### Maximum atomic spin moment, density of states near the Fermi level and degree of spin polarisation near the Fermi level for crystals of two elements

Using PW91 as implemented in SIESTA 5.4.2, the maximum atomic spin moment, density of states near the Fermi level and degree of spin polarisation near the Fermi level were calculated for 8 crystals of two elements. The results are shown below. The atomic positions and cell shapes come from an earlier relaxation with PBEsol. The mean atomic mass is taken from the formula, not computed in the calculations.

| crystal | structure | max. spin moment of an atom (μB) | DOS within 0.2 eV of the Fermi level (states/eV per atom) | mean atomic mass (u) | degree of spin polarisation (%) |
|---|---|---|---|---|---|
| LaNi5 | P6/mmm | 0.33 | 0.944 | 72 | 33.8 |
| Co3W | P6_3/mmc | 0.35 | 0.660 | 90 | 15.3 |
| Ni3Pd | Cmmm | 0.73 | 1.612 | 71 | 80.2 |
| VO2 | P4_2/mnm | 1.02 | 0.459 | 28 | 97.6 |
| FeGe | P2_13 | 1.14 | 0.816 | 64 | 72.9 |
| CrO2 | P4_2/mnm | 2.03 | 0.212 | 28 | 100.0 |
| MnRh | CsCl type | 3.44 | 0.756 | 79 | 79.5 |
| FeO | rock salt | 3.64 | 0.618 | 36 | 99.9 |

If we order the crystals by degree of spin polarisation near the Fermi level, the maximum atomic spin moment mostly increases along the list as well. Not every pair follows this. Although Ni3Pd has a higher degree of spin polarisation near the Fermi level than FeGe (80.2 % against 72.9 %), its maximum atomic spin moment is smaller (0.73 μB against 1.14 μB). An almost equal degree of spin polarisation near the Fermi level does not guarantee a similar maximum atomic spin moment. Ni3Pd and MnRh have degrees of spin polarisation near the Fermi level of 80.2 % and 79.5 %, yet maximum atomic spin moments of 0.73 μB and 3.44 μB. The largest maximum atomic spin moment in the table is that of FeO, at 3.64 μB. At the other end stands LaNi5, with 0.33 μB.